**Maximum gap near the Fermi level and maximum atomic spin moment of point defects in crystals that contain fluorine**

Below are maximum gap near the Fermi level and maximum atomic spin moment for 18 point defects in crystals that contain fluorine. The values come from r2SCAN calculations run in VASP.

```
crystal	crystal structure	defect	max. gap near the Fermi level (eV)	max. spin moment of an atom (μB)
KMgF3	cubic perovskite	K vacancy, cell of 39 atoms	8.31	0.041
CsF	rock salt	Cs vacancy, cell of 31 atoms	6.20	0.076
LiF	rock salt	Li vacancy, cell of 53 atoms	10.42	0.087
NaHF2	I4/mcm	Na vacancy, cell of 31 atoms	8.24	0.092
LiAsF6	R-3	Si-doped, cell of 32 atoms	6.33	0.153
Sr3AlO4F	I4/mcm	Cd-doped, cell of 36 atoms	3.87	0.196
Y2PF3	Cmmm	Si-doped, cell of 24 atoms	0.99	0.228
InF3	R-3c	Zn-doped, cell of 32 atoms	4.40	0.233
CaF2	fluorite	Bi-doped, cell of 24 atoms	5.86	0.440
MgRhF6	R-3	Sb-doped, cell of 32 atoms	1.97	0.482
CsMgF3	cubic perovskite	25% In	3.44	0.497
Cs2PtF6	P-3m1	25% Sr	2.07	0.697
MgF2	P3_121	5.56% O	3.28	0.748
NiSnF6	R-3	In-doped, cell of 32 atoms	2.58	1.944
NaCoF4	Cmmm	25% O	1.07	2.053
Rb2NaFeF6	Fm-3m	K-doped, cell of 40 atoms	2.72	4.260
KMnF3	cubic perovskite	Cu-doped, cell of 40 atoms	2.64	4.567
MnSb2F12	–	16.7% Sn, sheet	2.96	4.571
```

The Li vacancy in LiF has the largest maximum gap near the Fermi level in the table, 10.42 eV. Si-doped Y2PF3 has the smallest, 0.99 eV. Crystals with a larger maximum atomic spin moment mostly have a smaller maximum gap near the Fermi level. The tendency does not always hold. For MnSb2F12 with 16.7% Sn, the maximum atomic spin moment is larger than for Si-doped Y2PF3 (4.571 μB against 0.228 μB), and still its maximum gap near the Fermi level is larger (2.96 eV against 0.99 eV).